Transverse speed of sound, elastic constant C11 and lattice parameter a of crystals of space group Pm-3m that contain nitrogen

Below are 8 crystals of space group Pm-3m that contain nitrogen with their transverse speed of sound, elastic constant C11 and lattice parameter a. The values come from calculations with PET-OMat-S, run in UPET.

| crystal | transverse speed of sound (km/s) | C11 (GPa) | a (Å) |
|---|---|---|---|
| Hf3VN4 | 3.49 | 543.24 | 4.471 |
| ZrHf3N4 | 3.33 | 513.26 | 4.549 |
| Zr3TiN4 | 4.39 | 484.43 | 4.529 |
| ZnMo3N | 3.45 | 460.45 | 4.095 |
| Mn4N | 4.06 | 395.61 | 3.747 |
| HgIr3N | 1.54 | 293.10 | 4.167 |
| Fe3PdN | 2.18 | 249.43 | 3.872 |
| Ca3GeN | 3.48 | 101.24 | 4.823 |

There is no clear link between the lattice parameter a and the elastic constant C11 here.